# Calculated band gaps of crystals that contain zirconium

We report the band gaps of 6 crystals that contain zirconium, calculated at the PBEsol level with VASP. All structures had been optimised with PBE before the present calculations. The column for mean atomic mass is taken from the formula and is not a result of the calculations.

| crystal | structure | mean atomic mass (u) | band gap (eV) |
|---|---|---|---|
| ZrWO5 | I4mm | 50.7 | 1.3 |
| LuZrAuPt3 | Cm | 174.7 | 0.0 |
| BaSrZr2O6 | Fm-3m | 50.3 | 3.1 |
| PbZrO3 | P4mm | 69.3 | 2.1 |
| LaZrNO2 | Pmma | 55.2 | 1.3 |
| ZrMnInAu | P4mm | 114.5 | 0.0 |

ZrWO5 and BaSrZr2O6 have nearly the same mean atomic mass (50.7 u and 50.3 u) but clearly different values of the band gap (1.3 eV and 3.1 eV). A higher mean atomic mass is, for the most part, accompanied by a smaller band gap. Comparing PbZrO3 with ZrWO5 illustrates a departure from the trend. With a mean atomic mass of 69.3 u against 50.7 u, PbZrO3 might be expected to follow the pattern, yet its band gap of 2.1 eV is larger than the 1.3 eV found for ZrWO5.